### Calculated density and Young's modulus of crystals of three elements

The following table gives calculated density and Young's modulus for 13 crystals of three elements. The calculations used SevenNet-l3i5 as implemented in SevenNet.

| crystal | structure | density (g/cm³) | Young's modulus (GPa) |
|---|---|---|---|
| Mn2CoNi | P2/m | 8.95 | 344 |
| MnCoB8 | P2/m | 4.56 | 289 |
| MnCoB2 | Pmn2_1 | 6.99 | 276 |
| YInN2 | R-3m | 6.97 | 198 |
| BaPbO3 | cubic perovskite | 7.88 | 151 |
| HfSnO4 | C2/m | 7.04 | 123 |
| MgZnNi | Imma | 5.63 | 112 |
| GaNO4 | P3_221 | 3.83 | 83 |
| ZnSnO3 | C2/m | 5.40 | 81 |
| Al2InAs3 | P3m1 | 4.25 | 73 |
| Ni2AuSn | Ama2 | 11.78 | 65 |
| Mg6Se5S | R3 | 3.01 | 47 |
| Zr2CoCu | Pm | 7.42 | 46 |

The table shows no clear relation between the Young's modulus and the density. Ni2AuSn shows the highest density in the table (11.78 g/cm³), while Mg6Se5S shows the lowest density (3.01 g/cm³). Averaged over the 3 crystals that contain nickel, the density is 8.79 g/cm³, compared with 5.74 g/cm³ for the remaining entries.